This table summarises the mean nearest-neighbour distance and surface energy of 9 films with (100) faces. The values are not measured but were calculated with SevenNet-l3i5 in SevenNet.

| crystal | crystal structure | film | mean nearest-neighbour distance (Å) | surface energy (J/m²) |
|---|---|---|---|---|
| Ca2ZnN2(100) | I4/mmm | 3.6 Å | 1.996 | 0.612 |
| IrSnO4(100) | Cmmm | 13.3 Å | 2.005 | 1.329 |
| ZrO2(100) | P4_2/nmc | 12.7 Å | 2.083 | 1.116 |
| ZrCo2Si2(100) | I4/mmm | 3.7 Å | 2.319 | 2.202 |
| TiCoSi(100) | Pnma | 12.1 Å | 2.352 | 2.206 |
| Cd3TeSeS(100) | Imm2 | 4.4 Å | 2.569 | 0.197 |
| TiMo(100) | Cmmm | 4.8 Å | 2.649 | 2.258 |
| NbWSi2Ge2(100) | C2/m | 16.3 Å | 2.652 | 0.958 |
| ZrAl3(100) | I4/mmm | 4.0 Å | 2.826 | 1.522 |

ZrAl3(100) stands at the upper end of the range, with a mean nearest-neighbour distance of 2.826 Å, and Ca2ZnN2(100) at the lower end, with 1.996 Å. Within this set of crystals, the mean nearest-neighbour distance does not appear to depend on the surface energy in any systematic way.